The table below lists the effective hole mass and band gap of 7 crystals that contain tungsten, which I calculated with PBE in CP2K 2026.2. These values rest on structures that had already been relaxed, using PBE+D3(BJ) rather than the present method. Unlike the other values, the mean atomic mass follows from the chemical formula and not from the calculations.

```
crystal            hole mass (mₑ)  band gap (eV)  mean atomic mass (u)
W3MoTe2Se6 (Pmm2)            0.94          0.761                   115
WTeS (C2/m)                  0.93          0.691                   114
WMoTeSe3 (C2/m)              1.03          0.603                   107
W2Se3S (P2/m)                0.78          0.825                   106
WMoSe4 (Pmmn)                0.85          0.806                    99
WMoS4 (Pmmn)                 0.67          0.818                    68
WO3 (Cmcm)                   1.73          0.676                    58
```

Of the crystals in the table, W2Se3S has the largest band gap (0.825 eV) and WMoTeSe3 the smallest (0.603 eV). Where the effective hole mass is larger, the band gap is mostly smaller. Compare W3MoTe2Se6 and WTeS. The effective hole mass is 0.94 mₑ for W3MoTe2Se6 and 0.93 mₑ for WTeS, the band gap 0.761 eV and 0.691 eV. Here the crystal with the larger effective hole mass has the larger band gap, contrary to the trend. The 3 crystals that contain tellurium have a mean band gap of 0.685 eV, the others one of 0.781 eV.